# Maximum atomic spin moment, formation energy and volume per atom of crystals of space group Immm

The table below covers 15 crystals of space group Immm and gives the maximum atomic spin moment, formation energy and volume per atom of each. PBE calculations in VASP 6.6.1 supply every value.

```
crystal      max. spin moment of an atom (μB)  formation energy (eV/atom)  volume per atom (Å³)
Sr3Ga6Co2                                0.63                       -0.34                 22.34
Ba2CaCr10Cd                              3.01                        0.65                 21.36
Sc6Fe2Sn                                 0.45                       -0.30                 20.51
Zr12Mn5Bi                                0.20                       -0.07                 20.27
Y3Ga8CoRh2                               0.57                       -0.63                 18.06
CaLu2Ga8Co3                              0.01                       -0.45                 17.18
Lu3Ga8Co3                                0.00                       -0.47                 16.80
Lu3Mn9Ni2                                2.84                        0.00                 14.78
Hf3Mn2CrSi6                              1.47                       -0.64                 14.46
MnGa6Fe6                                 3.63                       -0.15                 13.79
YGa6Co4Ni2                               0.12                       -0.38                 13.71
Co2Rh                                    1.81                        0.07                 12.22
ZrTi2RuO8                                1.36                       -2.57                 11.33
CrWO4                                    2.67                       -2.05                 10.73
Cr2PdC2                                  0.83                        0.29                 10.27
```

The maximum atomic spin moment varies without any clear dependence on the volume per atom. Sr3Ga6Co2 has the largest volume per atom in the table, at 22.34 Å³, and Cr2PdC2 has the smallest, at 10.27 Å³. The volume per atom hardly separates MnGa6Fe6 (13.79 Å³) from YGa6Co4Ni2 (13.71 Å³), yet their maximum atomic spin moments differ clearly, at 3.63 μB and 0.12 μB. Expect slightly low densities here: PBE usually gives volumes a little larger than measured.